# Crystals of space group R3m: calculated density and mean nearest-neighbour distance

Listed here are 9 crystals of space group R3m together with their density and mean nearest-neighbour distance, as calculated in VASP 6.6.1 at the PBE+D3(BJ) level. Unlike the other columns, the mean atomic mass is fixed by the formula and was not calculated.

```
crystal,mean atomic mass (u),density (g/cm³),mean nearest-neighbour distance (Å)
InBSbN,65,6.28,1.8908
MgZnIN,58,5.74,2.3901
ReMoSe2S2,84,7.63,2.4387
Re3WSe4S4,99,9.01,2.4397
WSe2,114,9.51,2.5360
VTeSe,86,6.63,2.5464
As4Te3S3,78,5.58,2.6910
Sc2HgTe2Se2,101,5.55,2.6977
InTlSe3,111,7.33,2.7614
```

Of the crystals listed, InTlSe3 has the largest mean nearest-neighbour distance (2.7614 Å) and InBSbN the smallest (1.8908 Å). Crystals with a higher mean atomic mass generally have a larger mean nearest-neighbour distance as well, though not without exception. Compare Re3WSe4S4 and As4Te3S3: the mean atomic mass is higher for Re3WSe4S4 (99 u as opposed to 78 u), yet the mean nearest-neighbour distance of Re3WSe4S4 is smaller, at 2.4397 Å against 2.6910 Å.